In this section we turn to 15 crystals that contain oxygen, whose minimum direct gaps were calculated with LDA using SIESTA 5.4.2 and are set out in the table below. The geometries on which these values rest were obtained earlier by relaxation with PBEsol. The column of mean atomic masses is derived from the formulae and does not depend on the calculations.

| crystal | mean atomic mass (u) | minimum direct gap (eV) |
|---|---|---|
| SiO2 (C2/c) | 20 | 5.652 |
| HfSiO4 (I4_1/amd) | 45 | 5.518 |
| MgHf2O5 (Cmcm) | 58 | 4.849 |
| ZrHfO4 (Pc) | 56 | 4.045 |
| Hf3TiO8 (P-43m) | 59 | 3.418 |
| Ba2ZnO3 (C2/c) | 65 | 2.948 |
| Nb2O5 (Pmmn) | 38 | 2.786 |
| ScZnAlO4 (R3m) | 29 | 2.582 |
| BaSrZn2S2O2 (Amm2) | 56 | 2.439 |
| SrCaTi2O6 (P4/mmm) | 32 | 2.096 |
| Ba4Ti3O10 (Cmce) | 50 | 2.025 |
| HfTiO4 (Pmmm) | 48 | 1.841 |
| MgZn2O3 (P3m1) | 34 | 1.352 |
| Hf3GeO8 (P-4m2) | 61 | 1.058 |
| NbAlPb2O6 (P4/mmm) | 63 | 0.742 |

The minimum direct gaps range from 0.742 eV for NbAlPb2O6 up to 5.652 eV for SiO2. In this table the minimum direct gap does not follow the mean atomic mass in any evident manner.